Transverse speed of sound, mean nearest-neighbour distance and longitudinal speed of sound of crystals that contain indium

The table lists the transverse speed of sound, mean nearest-neighbour distance and longitudinal speed of sound of 12 crystals that contain indium. All values were calculated with MACE-MPA-0 in MACE 0.3.16.

| crystal | structure | transverse speed of sound (km/s) | mean nearest-neighbour distance (Å) | longitudinal speed of sound (km/s) |
|---|---|---|---|---|
| YSc2In2N5 | R-3m | 3.88 | 2.329 | 6.74 |
| Mg2GaIn3O8 | R-3m | 3.23 | 2.062 | 6.12 |
| Hf3InN4 | Pm-3m | 2.92 | 2.286 | 5.73 |
| Y2GaInN4 | Pm | 2.66 | 2.123 | 5.31 |
| AlGaInAs3 | Imm2 | 2.37 | 2.522 | 4.54 |
| Na5In3O4 | Cmmm | 2.62 | 2.268 | 4.29 |
| AlGa2In3As6 | Cm | 2.21 | 2.550 | 4.23 |
| In3Ni2Au | Cmmm | 2.01 | 2.690 | 3.84 |
| AlGaIn2Se6 | R3 | 1.61 | 2.591 | 3.80 |
| In2NiAg | P2/m | 1.95 | 2.697 | 3.76 |
| ThInIr | P-62m | 1.73 | 2.912 | 3.67 |
| GaInCdTe4 | P222 | 1.54 | 2.741 | 2.86 |

Crystals with a higher longitudinal speed of sound mostly have a higher transverse speed of sound as well. This is a tendency, not a strict rule. One exception is AlGaInAs3 against Na5In3O4. AlGaInAs3 has the higher longitudinal speed of sound (4.54 km/s against 4.29 km/s). Yet its transverse speed of sound is lower: 2.37 km/s against 2.62 km/s. Split the table into two groups. The 3 crystals that contain nitrogen average 3.15 km/s in transverse speed of sound. The rest average 2.14 km/s.